Computed ionisation energy and mean nearest-neighbour distance for a set of films that contain barium

Calculations with r2SCAN+D3(BJ) in the unnamed code provide the ionisation energy and mean nearest-neighbour distance of 8 films that contain barium, which are set out in the table below.

| crystal | crystal structure | film | ionisation energy (eV) | mean nearest-neighbour distance (Å) |
|---|---|---|---|---|
| BaBiClO2(100) | Cmcm | 11.6 Å | 6.23 | 2.432 |
| BaSe2(010) | C2/c | 4.8 Å | 5.50 | 2.649 |
| BaTiS4(001) | C2/c | 5.6 Å | 5.36 | 2.307 |
| Ba2HfSe4(100) | I4/mmm | 12.8 Å | 4.57 | 2.771 |
| Ba3MoO6(010) | C2/m | 6.0 Å | 4.33 | 2.109 |
| Ba2HfO4(001) | I4/mmm | 6.7 Å | 3.77 | 2.307 |
| BaCdPF(100) | P4/nmm | 6.6 Å | 3.74 | 2.549 |
| BaAgBi(11-20) | P6_3/mmc | 9.8 Å | 3.59 | 3.013 |

Within this set, BaBiClO2(100) has the highest ionisation energy, at 6.23 eV, whereas BaAgBi(11-20) has the lowest ionisation energy, at 3.59 eV. The mean nearest-neighbour distance offers little guidance as to the ionisation energy here, since the two show no clear connection across the table.